We calculated the maximum gap near the Fermi level and defect formation energy of 10 point defects in crystals that contain silicon with PBE, using SIESTA. The results are summarized in the table.

\begin{tabular}{lrrrr}
\hline
crystal & crystal structure & defect & max. gap near the Fermi level (eV) & defect formation energy (eV) \\
\hline
HfSi2SnO8 & Cmm2 & O vacancy (site 4 of 4), cell of 23 atoms & 1.324 & 5.38 \\
SiO2 & P6\_322 & O vacancy (site 1 of 2), cell of 35 atoms & 5.750 & 4.58 \\
SiC & I-4m2 & Si-on-C antisite, −1.2\% biaxial strain in the (001) plane, cell of 32 atoms & 0.363 & 4.16 \\
Si & diamond & Si interstitial, cell of 33 atoms & 0.527 & 3.90 \\
Si5GeN8 & I-4 & Ge-on-Si antisite (site 1 of 2), cell of 28 atoms & 3.317 & 2.51 \\
Si3Ge3N8 & R-3m & Ge-on-Si antisite (4-fold site), cell of 28 atoms & 1.738 & 2.21 \\
TiSiC2 & P6\_3mc & Si-on-C antisite (next to 3 Si and 1 Ti), cell of 32 atoms & 0.314 & 2.10 \\
Si11Ge & C2 & H interstitial, cell of 37 atoms & 0.452 & 1.49 \\
Si3Sn & P-4m2 & Si-on-Sn antisite, +1.6\% biaxial strain in the (001) plane, cell of 32 atoms & 0.400 & 0.18 \\
Si2TeS3 & C2 & S-on-Te antisite, cell of 36 atoms & 2.235 & -0.90 \\
\hline
\end{tabular}

No clear trend links the maximum gap near the Fermi level to the defect formation energy in the data shown. The highest defect formation energy in the table belongs to the O vacancy in HfSi2SnO8, at 5.38 eV, and the lowest to the S-on-Te antisite in Si2TeS3, at -0.90 eV.

Each defect is neutral, and its energy is computed for atoms exchanged with the pure elements.